For this exercise we take 6 crystals with the cubic Laves structure that contain tantalum and tabulate their density, formation energy and volume per atom, values that were calculated with MACE-MPA-0 using MACE 0.3.16. Note that the column for the mean atomic mass comes from the formula alone and not from the calculations.

| crystal | mean atomic mass (u) | density (g/cm³) | formation energy (eV/atom) | volume per atom (Å³) |
|---|---|---|---|---|
| TaCo2 | 99.61 | 12.98 | -0.22 | 12.75 |
| TaFe2 | 97.55 | 12.25 | -0.21 | 13.22 |
| TaCr2 | 94.98 | 11.35 | -0.13 | 13.90 |
| TaV2 | 94.28 | 10.34 | -0.13 | 15.14 |
| TaZn2 | 103.90 | 11.63 | -0.10 | 14.83 |
| Hf2Ta | 179.31 | 14.55 | 0.52 | 20.46 |

There is a general tendency for the volume per atom to be larger in crystals whose formation energy is higher, even if not every pair follows it. TaZn2 and TaV2 go against this tendency. TaZn2 has the higher formation energy (-0.10 eV/atom against -0.13 eV/atom), yet its volume per atom is smaller: 14.83 Å³ against 15.14 Å³.